The outward shift of the neighbours and density of states near the Fermi level of point defects in crystals that contain aluminium

The table below lists the outward shift of the neighbours and density of states near the Fermi level of 9 point defects in crystals that contain aluminium, all calculated with PBEsol in the unnamed plane-wave code.

\begin{tabular}{lrrrr}
\hline
crystal & crystal structure & defect & mean outward shift of neighbours (Å) & DOS within 0.4 eV of the Fermi level (states/eV per atom) \\
\hline
La3AlO & Pm-3m & Al-on-La antisite, cell of 40 atoms & -0.04 & 0.706 \\
Al5Ni3 & C2/m & Ni vacancy (site 1 of 2), cell of 31 atoms & 0.01 & 0.422 \\
Al & fcc & Al vacancy, cell of 35 atoms & -0.06 & 0.415 \\
Al10Ni3Rh2 & P4/mmm & Al vacancy (next to 6 Al and 4 Ni), cell of 29 atoms & -0.03 & 0.413 \\
LaAl2Ge2 & P-3m1 & Ge-on-Al antisite, −1.5\% biaxial strain in the (0001) plane, cell of 45 atoms & 0.02 & 0.368 \\
Al3CuRu2 & P4/mmm & Al-on-Cu antisite, cell of 24 atoms & 0.02 & 0.365 \\
Al4CoCu2Ir & Cmm2 & Co-on-Al antisite (site 2 of 3), cell of 32 atoms & -0.01 & 0.300 \\
AlGaBi2 & P3m1 & Bi-on-Ga antisite, cell of 36 atoms & 0.31 & 0.138 \\
AlGaPN & R3m & P vacancy, cell of 51 atoms & 0.19 & 0.122 \\
\hline
\end{tabular}

The highest density of states near the Fermi level belongs to the Al-on-La antisite in La3AlO, at 0.706 states/eV per atom. At the other end sits the P vacancy in AlGaPN, whose density of states near the Fermi level of 0.122 states/eV per atom is the lowest in the table. One trend stands out: when the density of states near the Fermi level is higher, the outward shift of the neighbours is in most cases smaller. Not every pair follows it. Compare the Ni vacancy in Al5Ni3 and the Al vacancy in Al10Ni3Rh2: the density of states near the Fermi level of the Ni vacancy in Al5Ni3 is 0.422 states/eV per atom, that of the Al vacancy in Al10Ni3Rh2 is 0.413 states/eV per atom, but for the outward shift of the neighbours we find 0.01 Å for the Ni vacancy in Al5Ni3 and -0.03 Å for the Al vacancy in Al10Ni3Rh2, so the outward shift of the neighbours of the Ni vacancy in Al5Ni3 is larger. A second exception appears when we compare the Ge-on-Al antisite in LaAl2Ge2 with the Co-on-Al antisite in Al4CoCu2Ir. Of the two, the Ge-on-Al antisite in LaAl2Ge2 has the higher density of states near the Fermi level (0.368 states/eV per atom against 0.300 states/eV per atom), yet its outward shift of the neighbours is larger than that of the Co-on-Al antisite in Al4CoCu2Ir (0.02 Å against -0.01 Å).